Calculated values of bulk modulus, elastic constant C44, formation energy and refractive index are reported here for 14 crystals that contain antimony. They were obtained with Quantum ESPRESSO 7.5 at the PBEsol level.

```
crystal      structure  bulk modulus (GPa)  C44 (GPa)  formation energy (eV/atom)  long-wavelength refractive index
B6Sb              R-3m              166.38        134                        0.03                             2.923
TaFeSb    half-Heusler              193.23         82                       -0.34                             4.582
ZrIrSb    half-Heusler              164.76         78                       -0.96                             4.005
TiCoSb    half-Heusler              158.47         73                       -0.70                             4.455
TiIrSb    half-Heusler              172.79         72                       -0.79                             4.246
CaSb2O6          P-31m              103.34         44                       -1.93                             1.915
PbSb2O6          P-31m              100.51         40                       -1.44                             2.138
AlSb       zinc blende               54.35         37                       -0.12                             3.451
BaSb2O6          P-31m               92.60         35                       -1.94                             1.878
NaLi2Sb        Heusler               30.69         33                       -0.59                             3.012
CaMg2Sb2         P-3m1               42.69         30                       -0.73                             3.271
SrCa2Sb2         P-3m1               32.61         26                       -1.04                             2.879
NaSrSb    half-Heusler               26.11         14                       -0.78                             2.605
Sr3SbCl3         Pm-3m               30.12         13                       -1.97                             2.128
```

The values of refractive index span the interval between 1.878, for BaSb2O6, and 4.582, for TaFeSb. The formation energy and the refractive index are positively correlated in this set, in that a higher formation energy usually goes together with a higher refractive index. B6Sb and TiIrSb depart from this trend: B6Sb has the higher formation energy (0.03 eV/atom against -0.79 eV/atom), yet its refractive index is lower (2.923 against 4.246). Taking the 3 entries that contain oxygen separately, we obtain a mean refractive index of 1.977, against 3.414 for the rest of the table.